Below are density of states near the Fermi level and mean nearest-neighbour distance of 6 single layers that contain selenium. We calculated them with GPAW at the MS2 level.

```
crystal,DOS within 0.2 eV of the Fermi level (states/eV per atom),mean nearest-neighbour distance (Å)
PtSeS,0.750,2.4339
TiSeS,0.138,2.4636
TaSeS,0.798,2.5083
Ta2SiSe2,0.338,2.5499
TaSe2,0.777,2.5889
Ga2Te2Se,0.349,2.6587
```

TaSeS has the highest density of states near the Fermi level here (0.798 states/eV per atom). TiSeS has the lowest (0.138 states/eV per atom). The density of states near the Fermi level does not follow the mean nearest-neighbour distance in any obvious way.